Table of band gap and volume per atom for crystals of space group R3m

Below are 16 crystals of space group R3m. For each, the table gives band gap and volume per atom as calculated with r2SCAN+rVV10 in VASP.

| crystal | band gap (eV) | volume per atom (Å³) |
|---|---|---|
| ScAlN2 | 3.384 | 12.40 |
| ScBN2 | 2.860 | 9.99 |
| ScGaN2 | 2.493 | 12.92 |
| MgZnBrN | 1.670 | 14.86 |
| GaSe | 1.404 | 24.60 |
| AgBiTe2 | 0.724 | 37.17 |
| Sc2TeSe2 | 0.678 | 25.90 |
| ScAsTe2Se | 0.570 | 26.55 |
| As2Te2S | 0.503 | 25.06 |
| BiSbSe3 | 0.356 | 28.11 |
| SbAs | 0.000 | 25.87 |
| Ge2SnSb2S6 | 0.000 | 23.49 |
| Ta2Co9W | 0.000 | 11.44 |
| SiSn2Pb | 0.000 | 32.51 |
| Mo3N2 | 0.000 | 11.18 |
| AsP | 0.000 | 19.07 |

Band gap says little about volume per atom in this set. No clear pattern shows. Crystals that contain nitrogen number 5. On average their volume per atom is 12.27 Å³. For the remaining crystals it is 25.43 Å³. Down one group: ScBN2 9.99 Å³, ScAlN2 12.40 Å³, ScGaN2 12.92 Å³. The volume per atom rises at each step. AgBiTe2 has the largest volume per atom in the table, 37.17 Å³. ScBN2 has the smallest volume per atom, 9.99 Å³.

Some of these crystals exist only on paper. Calculations of this kind cannot tell which ones can be made.